The minimum direct gaps of 15 crystals that contain oxygen were calculated with r2SCAN+D3(BJ), using VASP, and are given in the table. Structures were relaxed beforehand with PBEsol. The mean atomic mass is fixed by the formula and is not a result of the runs.

| crystal | minimum direct gap (eV) | mean atomic mass (u) |
|---|---|---|
| KSbO3 (Fd-3m) | 2.4 | 41.8 |
| KMg2BO3F2 (R32) | 5.4 | 20.5 |
| GeO2 (P2_13) | 4.0 | 34.9 |
| MgSiO3 (C2/m) | 5.5 | 20.1 |
| Sn2CO6 (C222) | 2.3 | 38.4 |
| KCd2BO3F2 (R32) | 3.4 | 40.1 |
| SiGe3O8 (R-3) | 2.3 | 31.2 |
| CdSnO3 (R32) | 1.2 | 55.8 |
| GaInO3 (P6_3/mmc) | 2.4 | 46.5 |
| BaSrP4O12 (P2/m) | 5.9 | 30.0 |
| InAgO2 (R-3m) | 1.6 | 63.7 |
| SiGeO4 (P2_1) | 4.9 | 27.5 |
| LaAlO3 (Cmcm) | 5.0 | 42.8 |
| RbLiH2O2 (Pm) | 3.5 | 21.1 |
| MgZnO2 (Pmn2_1) | 2.4 | 30.4 |

BaSrP4O12 has the largest minimum direct gap at 5.9 eV. CdSnO3 has the smallest minimum direct gap at 1.2 eV. Crystals with a higher mean atomic mass mostly have a smaller minimum direct gap, with some exceptions.

Compare LaAlO3 and MgZnO2. LaAlO3 has a higher mean atomic mass (42.8 u vs 30.4 u), but its minimum direct gap is larger: 5.0 eV vs 2.4 eV. The same holds for KCd2BO3F2 and SiGe3O8, with 40.1 u and 31.2 u for mean atomic mass, and 3.4 eV and 2.3 eV for minimum direct gap. So KCd2BO3F2 combines the higher mean atomic mass with the larger minimum direct gap. With mean atomic mass at 30.0 u for BaSrP4O12 and 30.4 u for MgZnO2, minimum direct gap still separates them: 5.9 eV and 2.4 eV.